Crystals of space group C2/c: calculated minimum direct gap and mean nearest-neighbour distance

Listed below are the minimum direct gap and mean nearest-neighbour distance of 10 crystals of space group C2/c, as calculated using PBEsol and the VASP code. The mean atomic mass is not a calculated quantity but follows directly from the chemical formula.

\begin{tabular}{lrrr}
\hline
crystal & minimum direct gap (eV) & mean nearest-neighbour distance (Å) & mean atomic mass (u) \\
\hline
MgSiO3 & 4.7 & 1.70 & 20.08 \\
NaSi & 1.2 & 2.66 & 25.54 \\
LaB3O6 & 5.0 & 1.48 & 26.73 \\
Al4CdO7 & 3.2 & 1.80 & 27.69 \\
Al2Ge2O7 & 3.5 & 1.75 & 28.29 \\
SrZnSi2O6 & 4.1 & 1.75 & 30.52 \\
TiGe2O6 & 3.2 & 1.76 & 32.12 \\
Sn2TeO5 & 1.4 & 2.01 & 55.63 \\
NiAs2 & 0.5 & 2.28 & 69.51 \\
Hg2P3Cl & 1.6 & 2.41 & 88.26 \\
\hline
\end{tabular}

Of all entries, NaSi shows the largest mean nearest-neighbour distance, 2.66 Å, and LaB3O6 the smallest, 1.48 Å. As a rule, though not without exceptions, crystals whose minimum direct gap is larger have a smaller mean nearest-neighbour distance. Not all crystals follow this pattern. The minimum direct gap is larger for NaSi (1.2 eV) than for NiAs2 (0.5 eV), whereas the mean nearest-neighbour distance of NaSi (2.66 Å) is larger than that of NiAs2 (2.28 Å).